Point defects in crystals that contain niobium: calculated distance to the site's neighbours, density of states near the Fermi level and change in volume per atom

For 9 point defects in crystals that contain niobium I computed the distance to the site's neighbours, density of states near the Fermi level and change in volume per atom with PBE+D3(BJ). The calculations were carried out in VASP, and the table summarizes the results.

<table>
<tr><th>crystal</th><th>crystal structure</th><th>defect</th><th>mean distance to neighbours (Å)</th><th>DOS within 0.4 eV of the Fermi level (states/eV per atom)</th><th>change in volume (%)</th></tr>
<tr><td>NbSeS</td><td>R3m</td><td>14.3% P</td><td>2.4385</td><td>0.502</td><td>1.8</td></tr>
<tr><td>Nb2Se3S</td><td>P3m1</td><td>P-doped, cell of 24 atoms</td><td>2.4407</td><td>0.628</td><td>0.8</td></tr>
<tr><td>Nb2CS2</td><td>R-3m</td><td>25% Ta</td><td>2.3475</td><td>0.283</td><td>0.4</td></tr>
<tr><td>NbWMo2S8</td><td>Pmm2</td><td>I-doped, cell of 24 atoms</td><td>2.7445</td><td>0.141</td><td>3.4</td></tr>
<tr><td>NbMo3Se8</td><td>P-6m2</td><td>Ta-doped, cell of 48 atoms</td><td>2.5705</td><td>0.217</td><td>0.1</td></tr>
<tr><td>NbWSe4</td><td>P-6m2</td><td>Cl-doped, cell of 24 atoms</td><td>2.5514</td><td>0.303</td><td>-0.3</td></tr>
<tr><td>NbTeSe</td><td>P-3m1</td><td>S-doped, cell of 24 atoms</td><td>2.4344</td><td>0.721</td><td>-0.4</td></tr>
<tr><td>NbWS4</td><td>R3m</td><td>Sb-doped, cell of 24 atoms</td><td>2.5908</td><td>0.244</td><td>3.4</td></tr>
<tr><td>TiNbTe2Se2</td><td>Pm</td><td>P-doped, cell of 24 atoms</td><td>2.4206</td><td>0.531</td><td>-0.9</td></tr>
</table>

As a rule, though not without exception, a crystal with a higher density of states near the Fermi level has a smaller distance to the site's neighbours here. This does not hold for P-doped Nb2Se3S and Nb2CS2 with 25% Ta. Although P-doped Nb2Se3S has the higher density of states near the Fermi level (0.628 states/eV per atom against 0.283 states/eV per atom), its distance to the site's neighbours (2.4407 Å) is larger than that of Nb2CS2 with 25% Ta (2.3475 Å).